**Crystals of space group P4/mmm compared by bulk modulus and elastic constant C33**

This table gathers the bulk modulus and elastic constant C33 of 12 crystals of space group P4/mmm, all computed at the MACE-MPA-0 level with MACE 0.3.16.

| crystal | bulk modulus (GPa) | C33 (GPa) |
|---|---|---|
| MnCo6Pt | 169 | 241 |
| SrCaNb2O6 | 181 | 355 |
| SrZrSeO2 | 99 | 153 |
| Y2PN | 109 | 235 |
| HfAlNi6 | 174 | 231 |
| CoRuSn4 | 94 | 140 |
| WMoO6 | 200 | 519 |
| Mn2Ni9Pt | 194 | 273 |
| ScAlN2 | 225 | 360 |
| Mg4As2Te | 46 | 110 |
| AlGaRu2 | 192 | 338 |
| KNaH2 | 20 | 40 |

Crystals with a higher bulk modulus tend, on the whole, to have a higher elastic constant C33 as well. The trend fails for Mn2Ni9Pt against SrCaNb2O6: Mn2Ni9Pt leads in bulk modulus (194 GPa against 181 GPa), but its elastic constant C33 is lower (273 GPa against 355 GPa).